Using VASP with r2SCAN, the densities were calculated for 12 crystals that contain sulfur, and the table below presents them side by side. Mean atomic mass is included for comparison, but it comes from the formula and not from the calculations.

| crystal | structure | density (g/cm³) | mean atomic mass (u) |
|---|---|---|---|
| PdPtS2 | P-3m1 | 9.170 | 91.41 |
| Ni6SbS2 | I4mm | 7.576 | 59.78 |
| Hg4SeS3 | Pm | 7.503 | 122.19 |
| TlCuSeS | P-4 | 6.572 | 94.74 |
| Sn4Pb2Se5S | Cm | 6.492 | 109.68 |
| Cd3SnS4 | Pm-3m | 5.712 | 73.02 |
| Ag4SeSO8 | F222 | 5.596 | 47.89 |
| In4CdAs4S | R3m | 5.363 | 90.34 |
| ScTlAg2S4 | I-4 | 4.946 | 74.16 |
| ZrMoS4 | Cmmm | 4.159 | 52.57 |
| Ca2ZrSnS6 | P2_1/c | 3.600 | 48.25 |
| B2S3 | P3_121 | 2.147 | 23.56 |

Of all the crystals in the table, PdPtS2 has the highest density, at 9.170 g/cm³, whereas B2S3 has the lowest density, at 2.147 g/cm³. If we order the crystals by mean atomic mass, we see that those with a higher mean atomic mass mostly also have a higher density, though not in every case. A counterexample is provided by Sn4Pb2Se5S, whose mean atomic mass of 109.68 u is higher than the 59.78 u of Ni6SbS2, while its density (6.492 g/cm³) is nevertheless lower than the 7.576 g/cm³ of Ni6SbS2. Density is the mean atomic mass divided by the volume per atom, and this explains why Sn4Pb2Se5S is less dense than Ni6SbS2 despite its heavier atoms. Those atoms take up more room, 28.05 Å³ as opposed to 13.10 Å³, and the larger volume outweighs the higher mass.